# A table of volume per atom, density and formation energy for crystals that contain tin

For 9 crystals that contain tin, we calculate the volume per atom, density and formation energy with PBEsol, running the calculations in SIESTA, and collect the results in the table below. The mean atomic mass is simple arithmetic on the formula, not an output of the calculations.

| crystal | volume per atom (Å³) | mean atomic mass (u) | density (g/cm³) | formation energy (eV/atom) |
|---|---|---|---|---|
| Zr3Ge4Sn2C (Imm2) | 25.4 | 81.4 | 5.31 | 0.32 |
| SiSn2C (P-4m2) | 21.6 | 69.4 | 5.34 | 0.68 |
| AgSn (WC type) | 21.5 | 113.3 | 8.75 | 0.09 |
| TiWSn4 (Fdd2) | 21.2 | 117.8 | 9.22 | -0.07 |
| In3Cu2Sn (Amm2) | 20.4 | 98.4 | 8.01 | 0.09 |
| AgAu2Sn (Cmcm) | 18.9 | 155.1 | 13.66 | -0.08 |
| MgSnN2 (I-42d) | 14.3 | 42.8 | 4.97 | -0.56 |
| NaLaSn2O6 (P4/mmm) | 13.6 | 49.5 | 6.07 | -2.21 |
| HfSnO4 (Pmmm) | 12.4 | 60.2 | 8.03 | -2.64 |

Between MgSnN2, at 4.97 g/cm³, and AgAu2Sn, at 13.66 g/cm³, lie the densities of all the other crystals. Crystals with a higher density mostly have a higher mean atomic mass as well. Compare NaLaSn2O6 with Zr3Ge4Sn2C. The density is higher for NaLaSn2O6, 6.07 g/cm³ against 5.31 g/cm³, and still the mean atomic mass of NaLaSn2O6 is lower: 49.5 u against 81.4 u. Although its atoms are heavier, Zr3Ge4Sn2C is less dense than NaLaSn2O6. Density equals mean atomic mass over volume per atom, and each atom of Zr3Ge4Sn2C occupies 25.4 Å³, compared with 13.6 Å³ in NaLaSn2O6. That extra room explains the difference.